Calculated mean nearest-neighbour distance and formation energy for crystals of space group Cm

Listed here are 13 crystals of space group Cm, each with its mean nearest-neighbour distance and formation energy as calculated in SevenNet 0.13.0 at the SevenNet-l3i5 level.

| crystal | mean nearest-neighbour distance (Å) | formation energy (eV/atom) |
|---|---|---|
| SiSnC2 | 1.97 | 0.33 |
| In2Ge2Te4S | 2.74 | -0.17 |
| Al3GaInAs5 | 2.50 | -0.41 |
| NiPt5Si2Ge2 | 2.47 | -0.54 |
| MgZn2CdTe4 | 2.72 | -0.57 |
| Ta2NbCN2 | 2.10 | -0.80 |
| Hf2Si3GeN8 | 1.86 | -0.84 |
| Hf2CN | 2.27 | -1.46 |
| MgZn7O8 | 2.00 | -1.59 |
| ScIn3O6 | 2.09 | -1.99 |
| Zn2Al3GaO8 | 1.92 | -2.26 |
| MgZnSi2O6 | 1.78 | -2.31 |
| Lu2TaPO8 | 1.87 | -2.85 |

Of all the crystals in the table, SiSnC2 has the highest formation energy at 0.33 eV/atom, while Lu2TaPO8 has the lowest at -2.85 eV/atom. Crystals with a higher formation energy mostly have a larger mean nearest-neighbour distance as well, although the trend is not strict.

One exception to this is SiSnC2, which has a higher formation energy than MgZn2CdTe4 (0.33 eV/atom against -0.57 eV/atom), yet its mean nearest-neighbour distance of 1.97 Å is smaller than the 2.72 Å of MgZn2CdTe4. The same happens with Hf2Si3GeN8 and ScIn3O6: although the formation energy of Hf2Si3GeN8 is higher (-0.84 eV/atom compared with -1.99 eV/atom), the mean nearest-neighbour distance of Hf2Si3GeN8 is smaller, at 1.86 Å against 2.09 Å for ScIn3O6. Averaged over the 5 crystals that contain oxygen, the formation energy is -2.20 eV/atom, compared with -0.56 eV/atom for the rest.